## How crystals that contain fluorine compare: formation energy, density of states near the Fermi level and volume per atom

VASP was used to compute the formation energy, density of states near the Fermi level and volume per atom of 7 crystals that contain fluorine with r2SCAN+D3(BJ). The table collects the results. No calculation went into the mean atomic mass. The formula determines it.

```
crystal             formation energy (eV/atom)  DOS within 0.2 eV of the Fermi level (states/eV per atom)  mean atomic mass (u)  volume per atom (Å³)
HgPbF6 (P4/mmm)                          −1.78                                                      0.125                 65.22                20.842
HgSnF6 (P4/mmm)                          −2.08                                                      0.108                 54.16                20.115
HgGeF6 (P4/mmm)                          −1.93                                                      0.104                 48.40                18.446
HgSiF6 (P4/mmm)                          −2.21                                                      0.084                 42.83                18.096
HgF (rock salt)                          −0.93                                                      0.429                109.79                17.387
HgF (wurtzite)                           −1.00                                                      0.265                109.79                17.146
Li2MgCuF6 (P4/mmm)                       −2.74                                                      0.113                 21.57                11.648
```

Sort the crystals by formation energy, and the mean atomic mass mostly climbs along with it. The tendency does not hold for HgGeF6 and HgSnF6. With −1.93 eV/atom against −2.08 eV/atom, HgGeF6 has the higher formation energy, but with 48.40 u against 54.16 u, its mean atomic mass is lower. At the top for formation energy stands HgF (rock salt), with −0.93 eV/atom. At the bottom stands Li2MgCuF6, with −2.74 eV/atom. The formation energy moves up and down in the series HgSiF6 −2.21 eV/atom, HgGeF6 −1.93 eV/atom, HgSnF6 −2.08 eV/atom, HgPbF6 −1.78 eV/atom, even though each step only replaces one element with the next one down the same group.